Computed change in volume per atom, density of states near the Fermi level and distance to the site's neighbours across point defects in crystals that contain platinum

We ran PBEsol calculations in VASP 6.6.1 for 10 point defects in crystals that contain platinum. The table gives the resulting change in volume per atom, density of states near the Fermi level and distance to the site's neighbours for each of them.

```
crystal	crystal structure	defect	change in volume (%)	DOS within 0.4 eV of the Fermi level (states/eV per atom)	mean distance to neighbours (Å)
Pd3PtSi2Ge2	Pm	25% Sn	2.8	0.269	2.730
CaPt5	P6/mmm	Sr-doped, cell of 36 atoms	0.5	0.667	3.339
NiPdPt2Si4	Pm	12.5% Au	0.7	0.288	2.700
FeCo3Ni3Pt	P-4m2	Cu-doped, cell of 32 atoms	0.3	1.095	2.555
Mn3Pt2Mo3	P-6m2	16.7% Ga	-0.2	0.876	2.700
Ni4Pt4Si5Ge3	Pm	25% Ga	2.1	0.343	2.743
AgAuPt2	P2/m	25% Ga	-0.9	0.485	2.782
TiPt3	Cmmm	12.5% Zr, −0.5% biaxial strain in the (110) plane	0.6	0.515	2.791
Pd2Pt2Si3Ge	Pm	25% Au	1.6	0.300	2.738
CaScPt4	F-43m	Na-doped, cell of 24 atoms	-0.5	0.657	3.105
```

- The density of states near the Fermi level spans from 0.269 states/eV per atom for Pd3PtSi2Ge2 with 25% Sn up to 1.095 states/eV per atom for Cu-doped FeCo3Ni3Pt.
- As a rule, though not without exceptions, a crystal with a larger change in volume per atom in this table has a lower density of states near the Fermi level.
- An exception to this trend shows up with Sr-doped CaPt5 and AgAuPt2 with 25% Ga. Although Sr-doped CaPt5 has the larger change in volume per atom of the two (0.5 % against -0.9 %), its density of states near the Fermi level is higher, at 0.667 states/eV per atom against 0.485 states/eV per atom.
- For the 4 entries that contain silicon, the mean density of states near the Fermi level comes to 0.300 states/eV per atom, while the remaining crystals average 0.716 states/eV per atom.